Crystals that contain platinum: formation energy, shear modulus and net spin moment per atom

Below you'll find formation energy, shear modulus and net spin moment per atom for 7 crystals that contain platinum. These are calculated values (LDA, run in the unnamed plane-wave code).

```
crystal     structure  formation energy (eV/atom)  shear modulus (GPa)  net moment per atom (μB)
VPt3       Cu3Au type                      -0.443                  131                       0.3
CoNiPt4        P4/nmm                      -0.070                  104                       0.6
Cr2Pd5Pt       I4/mmm                      -0.053                  100                       0.6
CoNiPt4        P4/mmm                      -0.063                  108                       0.6
Cr2Pd3Pt3        Fmmm                      -0.122                  112                       0.6
FeNiPt2        P4/mmm                      -0.151                  112                       1.1
Mn4Co3Pt       P4/mmm                       0.097                   85                       2.0
```

As a rule, a higher formation energy goes along with a lower shear modulus in this table, though it doesn't hold for every pair. One exception is CoNiPt4 (P4/mmm) compared with CoNiPt4 (P4/nmm): the formation energy of CoNiPt4 (P4/mmm) is higher (-0.063 eV/atom against -0.070 eV/atom), but its shear modulus is higher, at 108 GPa against 104 GPa. The highest shear modulus here belongs to VPt3, at 131 GPa. The lowest shear modulus belongs to Mn4Co3Pt, at 85 GPa.